Calculated lattice parameter a and density of crystals of space group P4/mmm that contain sulfur

For 11 crystals of space group P4/mmm that contain sulfur, the table gives lattice parameter a and density as calculated with rev-vdW-DF2 in CP2K 2026.2. Unlike the other columns, the mean atomic mass comes from the formula alone.

```
crystal    mean atomic mass (u)  a (Å)  density (g/cm³)
HfPbSO2                    89.9   4.10              8.6
SnPbSeS                   109.2   4.31              6.4
Cd2TeS                     96.1   4.13              6.4
Cd2SeS                     84.0   3.97              6.3
PbSnS2                     97.5   4.23              6.1
Hf2H4SeS                   59.0   3.88              5.3
Ge2TeS                     76.2   4.10              5.2
MgSnSeS                    63.5   4.09              4.4
CaYAsS                     59.0   4.07              4.1
Hf2SeSCl4                  76.2   5.01              4.1
SiH2S                      15.5   3.36              2.1
```

Crystals with a higher density mostly have a higher mean atomic mass as well. Compare Hf2H4SeS with Hf2SeSCl4: density 5.3 g/cm³ against 4.1 g/cm³, mean atomic mass 59.0 u against 76.2 u. The density of Hf2H4SeS is higher, and still its mean atomic mass is lower. Volume per atom explains the result: 30.910 Å³ for Hf2SeSCl4 and 18.430 Å³ for Hf2H4SeS. Since density is mean atomic mass over this volume, Hf2SeSCl4 is less dense despite its heavier atoms.